**Crystals of space group C2/m that contain chlorine and their calculated bulk modulus, shear modulus, Poisson's ratio and volume per atom**

This entry collects the bulk modulus, shear modulus, Poisson's ratio and volume per atom of 8 crystals of space group C2/m that contain chlorine. The values are results of MACE-MPA-0+D3(BJ) calculations performed with MACE 0.3.16.

```
crystal     bulk modulus (GPa)  shear modulus (GPa)  Poisson's ratio  volume per atom (Å³)
LiBiCl4                  12.27                    8           0.2419                25.511
GaAgCl4                  18.53                    8           0.3083                23.741
ZnCd3Cl8                 20.28                   10           0.2941                23.953
Mg2BrCl3                 19.55                   12           0.2479                23.448
MgCdCl4                  25.22                   14           0.2594                23.160
Bi4AsTe4Cl               36.75                   15           0.3202                31.663
MgZnCl4                  30.51                   16           0.2719                21.506
Mg2ZnCl6                 30.69                   18           0.2598                21.616
```

Taken as a whole, the table shows a higher shear modulus for crystals whose bulk modulus is higher. Compare ZnCd3Cl8 and Mg2BrCl3: the bulk modulus is higher for ZnCd3Cl8 (20.28 GPa against 19.55 GPa), whereas the shear modulus of ZnCd3Cl8 is lower (10 GPa against 12 GPa). This does not follow the tendency. Taking separately the 4 crystals that contain magnesium, one obtains a mean shear modulus of 15 GPa. The remaining crystals give 10 GPa.